Calculated minimum direct gap, electron affinity, surface energy and ionisation energy of films with (10-10) faces

For 10 films with (10-10) faces, the table gives the minimum direct gap, electron affinity, surface energy and ionisation energy as calculated with r2SCAN in VASP.

| crystal | crystal structure | film | minimum direct gap (eV) | electron affinity (eV) | surface energy (J/m²) | ionisation energy (eV) |
|---|---|---|---|---|---|---|
| ThNa2F6(10-10) | P-62m | 20.7 Å | 7.3 | 1.097 | 0.33 | 8.3 |
| H4NF(10-10) | P6_3mc | 7.5 Å | 6.5 | 0.640 | 0.20 | 7.1 |
| MgTe(10-10) | P6_422 | 6.5 Å | 2.8 | 3.175 | 0.39 | 5.6 |
| AlAs(10-10) | wurtzite | 7.0 Å | 2.2 | 3.722 | 0.75 | 5.7 |
| GaP(10-10) | wurtzite | 13.3 Å | 1.8 | 3.844 | 0.79 | 5.4 |
| ZnS(10-10) | P6_3mc | 10.9 Å | 1.5 | 3.882 | 0.90 | 5.3 |
| ZnO(10-10) | wurtzite | 8.5 Å | 1.4 | 4.511 | 1.10 | 5.9 |
| AcN(10-10) | wurtzite | 11.0 Å | 0.7 | 1.595 | 0.78 | 1.9 |
| GaIn5N6(10-10) | P31m | 10.4 Å | 0.7 | 4.711 | 1.56 | 5.4 |
| LiGaPb2O6(10-10) | P-31m | 14.0 Å | 0.6 | 6.066 | 1.25 | 6.6 |

In general, the surface energy is lower for crystals whose minimum direct gap is larger. ZnS(10-10) runs against this tendency: its minimum direct gap is larger than that of AcN(10-10) (1.5 eV vs. 0.7 eV), but its surface energy is higher (0.90 J/m² vs. 0.78 J/m²). In the table, the largest minimum direct gap belongs to ThNa2F6(10-10) (7.3 eV) and the smallest minimum direct gap to LiGaPb2O6(10-10) (0.6 eV).